**Computed work function, density of states near the Fermi level, mean nearest-neighbour distance and net spin moment per atom for a set of films that contain palladium**

This table contains 13 films that contain palladium. For each, the work function, density of states near the Fermi level, mean nearest-neighbour distance and net spin moment per atom were calculated with PBE in the unnamed code.

```
crystal,crystal structure,film,work function (eV),DOS within 0.2 eV of the Fermi level (states/eV per atom),mean nearest-neighbour distance (Å),net moment per atom (μB)
FePd(11-20),R-3m,5.4 Å,4.421,0.879,2.515,1.660
MnZnPd4(010),P2_1/m,6.2 Å,4.646,0.403,2.582,0.807
Co2PdPt(110),Pmmm,8.7 Å,5.058,1.258,2.540,1.163
Ni2PdPt(110),Pmmm,4.3 Å,5.226,1.785,2.567,0.598
CoNi2Pd(010),C2/m,6.5 Å,4.468,1.359,2.433,0.944
CoPd(100),C2/m,4.4 Å,4.942,1.363,2.476,1.170
Pd5Ru(10-10),–,"14 Å, Ru at the surface",4.839,1.868,2.714,0.551
Ni4Pd(10-11),R-3m,4.5 Å,4.860,1.865,2.396,0.670
Fe6CoPd(010),–,"8 Å, Pd at the surface",4.856,0.934,2.429,2.234
FePd3(110),Pmmm,4.5 Å,4.976,0.875,2.585,1.050
Ni2Pd(11-20),P-3m1,4.0 Å,4.600,1.661,2.415,0.646
NiPd(10-11),R-3m,9.3 Å,4.917,1.637,2.499,0.518
Fe3CoNiPd(010),Amm2,3.7 Å,4.592,1.050,2.425,1.966
```

The density of states near the Fermi level is highest for Pd5Ru(10-10), at 1.868 states/eV per atom, and lowest for MnZnPd4(010), at 0.403 states/eV per atom. In most cases, a larger net spin moment per atom goes with a lower density of states near the Fermi level. Compared with MnZnPd4(010), CoPd(100) has a larger net spin moment per atom (1.170 μB against 0.807 μB) but a density of states near the Fermi level that is higher (1.363 states/eV per atom against 0.403 states/eV per atom). This pair runs against the tendency. Averaged over the 4 crystals that contain iron, the density of states near the Fermi level is 0.934 states/eV per atom. For the remaining crystals it is 1.467 states/eV per atom.